Using SIESTA with PBEsol+D3, the mean nearest-neighbour distance and surface energy were calculated for 7 films with (100) faces, and the table below gives the values.

| crystal | crystal structure | film | mean nearest-neighbour distance (Å) | surface energy (J/m²) |
|---|---|---|---|---|
| Zn2CdO3(100) | Cmc2_1 | 10.1 Å | 1.962 | 1.522 |
| K2Zn6O7(100) | P4_2/mnm | 10.8 Å | 2.015 | 1.134 |
| MgF2(100) | rutile | 4.7 Å | 1.941 | 1.004 |
| CaCdF4(100) | Pmmn | 5.8 Å | 2.281 | 0.907 |
| BaIF(100) | P4/nmm | 6.9 Å | 2.873 | 0.553 |
| HgCdTe2(100) | Pmn2_1 | 4.6 Å | 2.750 | 0.379 |
| Hg5TeSe4(100) | I-4m2 | 4.4 Å | 2.627 | 0.361 |

On the whole, a larger mean nearest-neighbour distance goes with a lower surface energy in this table. An exception to the tendency is found in BaIF(100) and Hg5TeSe4(100), where the mean nearest-neighbour distance is larger for BaIF(100) (2.873 Å versus 2.627 Å) while the surface energy of BaIF(100) is higher (0.553 J/m² versus 0.361 J/m²). For Zn2CdO3(100), the mean nearest-neighbour distance is 1.962 Å and the surface energy is 1.522 J/m². For MgF2(100), the mean nearest-neighbour distance is nearly the same at 1.941 Å, while the surface energy is clearly different at 1.004 J/m².